How crystals of three elements compare in minimum direct gaps

For 17 crystals of three elements, the minimum direct gaps were calculated with LDA in SIESTA, and the table gathers the results. The structures themselves come from an earlier relaxation with PBEsol. Mean atomic masses are fixed by the formula alone and are not outputs of the calculations.

```
crystal      structure  minimum direct gap (eV)  mean atomic mass (u)
Be3B2O6       P4_2/mnm                     7.78                    13
ZrSiO4              P2                     4.66                    31
AlB5N6            P3m1                     4.48                    14
LiTaO3             R3c                     3.62                    47
AlB3N4           P-43m                     3.53                    14
Al2GaN3          I-4m2                     3.39                    28
NbAlO4            Pnc2                     3.22                    31
Hf3SnO8          P-4m2                     2.49                    65
InAlN2            R-3m                     2.12                    42
Ca4PdO6           R-3c                     1.77                    33
Zn2SeS              Cm                     1.77                    60
Ba2PbO4         I4/mmm                     1.66                    78
Al5GaAs6            Pm                     1.42                    55
ScNiSb    half-Heusler                     1.32                    75
YCuTe2            P3m1                     1.27                   102
Ga2BP3            P3m1                     0.93                    41
Sr3GeS            P3m1                     0.70                    74
```

- No other crystal in the table reaches the minimum direct gap of Be3B2O6, 7.78 eV, and none falls below that of Sr3GeS, 0.70 eV.
- In most rows, mean atomic mass and minimum direct gap pull in opposite directions: a higher mean atomic mass usually comes with a smaller minimum direct gap.
- Hf3SnO8 and Ga2BP3 do not fit the pattern. The mean atomic mass of Hf3SnO8, 65 u, is higher than that of Ga2BP3, 41 u, but its minimum direct gap is larger: 2.49 eV versus 0.93 eV.